SIESTA was used with LDA for all entries. The table holds density of states near the Fermi level and surface energy. It covers 14 films that contain aluminium.

| crystal | crystal structure | film | DOS within 0.2 eV of the Fermi level (states/eV per atom) | surface energy (J/m²) |
|---|---|---|---|---|
| AlCo(110) | CsCl type | 5.9 Å | 0.9 | 2.754 |
| TiAl3(100) | I4/mmm | 7.6 Å | 0.7 | 2.155 |
| AlNi(101) | CsCl type | 12.2 Å | 0.4 | 2.054 |
| Al4CuRu(100) | I422 | 9.0 Å | 0.6 | 2.034 |
| TiAl2(010) | Cmmm | 6.0 Å | 0.4 | 1.946 |
| Al8Co3(100) | C2/m | 4.0 Å | 1.0 | 1.885 |
| Al2Ni(001) | Immm | 16.0 Å | 0.5 | 1.827 |
| Al5Co2(001) | C2/m | 17.8 Å | 0.5 | 1.783 |
| AlCu(010) | C2/m | 8.0 Å | 0.3 | 1.715 |
| Al2PtRh(110) | P4/mmm | 6.6 Å | 0.3 | 1.648 |
| Al3Ir(11-20) | P6_3/mmc | 10.7 Å | 0.2 | 1.579 |
| AlPt(110) | CsCl type | 8.7 Å | 0.4 | 1.379 |
| KYAl8(010) | C2/m | 6.4 Å | 0.4 | 1.015 |
| AlInSbN(11-20) | R3m | 5.8 Å | 0.2 | 0.648 |

AlCo(110) has the highest surface energy in the table, at 2.754 J/m². AlInSbN(11-20) has the lowest, at 0.648 J/m². The surface energy and the density of states near the Fermi level tend to rise together. A higher surface energy usually comes with a higher density of states near the Fermi level. Some crystals may not follow.

Not every pair fits. AlNi(101) has the higher surface energy, 2.054 J/m² compared with 1.885 J/m² for Al8Co3(100). Its density of states near the Fermi level, 0.4 states/eV per atom, is lower than the 1.0 states/eV per atom of Al8Co3(100). TiAl2(010) and Al5Co2(001) break the tendency too. TiAl2(010) has the higher surface energy, with 1.946 J/m² against 1.783 J/m². Yet its density of states near the Fermi level is lower. It is 0.4 states/eV per atom, against 0.5 states/eV per atom for Al5Co2(001). The mean surface energy is 2.141 J/m² for the 3 crystals that contain cobalt. It is 1.636 J/m² for the remaining ones.